We calculated the formation energy and band gap of 11 crystals that contain nitrogen with PBE, using Quantum ESPRESSO 7.5, and the results are listed below. We list the mean atomic mass for reference. It is obtained from the formula alone.

| crystal | structure | formation energy (eV/atom) | band gap (eV) | mean atomic mass (u) |
|---|---|---|---|---|
| ScBN2 | P3m1 | −0.687 | 2.1 | 21 |
| Sc2AlInN4 | I-4m2 | −1.042 | 1.5 | 36 |
| Sr3SbN | Pm-3m | −0.935 | 0.3 | 80 |
| ScAlInN3 | Cc | −0.968 | 2.3 | 38 |
| Ga4AsP2N | R3m | −0.217 | 0.0 | 54 |
| Y2Sc2AlN5 | I4/mmm | −1.565 | 0.2 | 36 |
| ZrHfNb2N4 | Pmm2 | −1.394 | 0.0 | 64 |
| TiV2W3N6 | Imm2 | −0.845 | 0.0 | 65 |
| Sc3In2N5 | R-3m | −1.000 | 1.2 | 43 |
| Zr3Si3N8 | Pm | −1.099 | 2.0 | 34 |
| Li2PbPN | P4/mmm | 0.001 | 0.0 | 53 |

Crystals with a higher mean atomic mass tend to have a smaller band gap, though not in every case. An example that breaks the pattern: Sr3SbN (mean atomic mass 80 u, band gap 0.3 eV) and Li2PbPN (mean atomic mass 53 u, band gap 0.0 eV). Although the mean atomic mass of Sr3SbN is higher, its band gap is larger. Crystals that contain indium (3 of them) have a mean band gap of 1.7 eV, whereas the other crystals average 0.6 eV.

Band gaps calculated with PBE are usually smaller than measured ones.